Table of ionisation energy and minimum direct gap for films with (100) faces that contain oxygen

Calculations with PBE in GPAW yield the ionisation energy and minimum direct gap of 10 films with (100) faces that contain oxygen, which the table collects. Before these calculations, the structures were relaxed with r2SCAN.

\begin{tabular}{lrrrr}
\hline
crystal & crystal structure & film & ionisation energy (eV) & minimum direct gap (eV) \\
\hline
ZrHfO4(100) & Cmmm & 13.7 Å & 7.365 & 3.712 \\
HfO2(100) & P4\_2/nmc & 8.9 Å & 5.033 & 3.297 \\
SrBiIO2(100) & Cmcm & 5.9 Å & 6.077 & 2.508 \\
ScTaO4(100) & I-4m2 & 5.9 Å & 6.331 & 2.305 \\
HfSnO4(100) & C2/m & 15.8 Å & 5.835 & 2.010 \\
MgSb2O6(100) & P4\_2/mnm & 9.4 Å & 8.107 & 1.770 \\
Cd2Sn3O8(100) & C2/m & 10.6 Å & 6.261 & 1.630 \\
SnO2(100) & Pbcn & 7.1 Å & 7.759 & 1.429 \\
SiGeO4(100) & P2\_1 & 13.0 Å & 6.523 & 1.377 \\
RbO(100) & Immm & 12.5 Å & 1.943 & 0.905 \\
\hline
\end{tabular}

In this table, the minimum direct gap and the ionisation energy are not related in any clear way. With 8.107 eV, MgSb2O6(100) has the highest ionisation energy of all, while the ionisation energy of RbO(100), 1.943 eV, is the lowest in the table.